### Calculated mean nearest-neighbour distance, surface energy and work function for films with (11-20) faces that contain carbon

The table below lists the mean nearest-neighbour distance, surface energy and work function of 13 films with (11-20) faces that contain carbon. I calculated all values with PBEsol in VASP.

\begin{tabular}{lrrrrr}
\hline
crystal & crystal structure & film & mean nearest-neighbour distance (Å) & surface energy (J/m²) & work function (eV) \\
\hline
GePbC(11-20) & P-3m1 & 7.7 Å & 2.0023 & 0.9 & 4.32 \\
NbSiC2(11-20) & P6\_3mc & 8.0 Å & 1.9033 & 1.9 & 3.86 \\
Nb2CS(11-20) & P6\_3/mmc & 8.2 Å & 2.2336 & 2.2 & 4.08 \\
TaSi2C3(11-20) & P3m1 & 9.5 Å & 1.8784 & 2.2 & 4.23 \\
TiSi3C4(11-20) & P3m1 & 4.7 Å & 1.8412 & 2.6 & 4.79 \\
TiNbAlC(11-20) & P-3m1 & 4.6 Å & 2.2281 & 2.8 & 3.76 \\
ZrNbCN(11-20) & R3m & 8.0 Å & 2.1204 & 3.1 & 3.27 \\
TaMoC2(11-20) & P-6m2 & 5.9 Å & 2.0739 & 3.3 & 4.21 \\
ScTaC2(11-20) & R-3m & 9.5 Å & 2.1311 & 3.4 & 3.68 \\
ZrHfCN(11-20) & R3m & 9.7 Å & 2.1915 & 3.4 & 3.26 \\
ScNbC2(11-20) & R-3m & 4.8 Å & 2.1591 & 3.4 & 3.84 \\
TaNbC2(11-20) & R-3m & 6.3 Å & 2.1223 & 3.5 & 4.19 \\
TiTaC2(11-20) & R-3m & 6.2 Å & 2.0787 & 3.9 & 4.13 \\
\hline
\end{tabular}

- Of all the crystals in the table, Nb2CS(11-20) has the largest mean nearest-neighbour distance, 2.2336 Å. The smallest mean nearest-neighbour distance, 1.8412 Å, belongs to TiSi3C4(11-20).
- I see a general tendency for the work function to be smaller when the mean nearest-neighbour distance is larger. It is a tendency, not a law.
- The tendency does not hold for Nb2CS(11-20) compared with ZrNbCN(11-20). Although the mean nearest-neighbour distance of Nb2CS(11-20) is larger (2.2336 Å against 2.1204 Å), its work function, 4.08 eV, is larger than the 3.27 eV of ZrNbCN(11-20).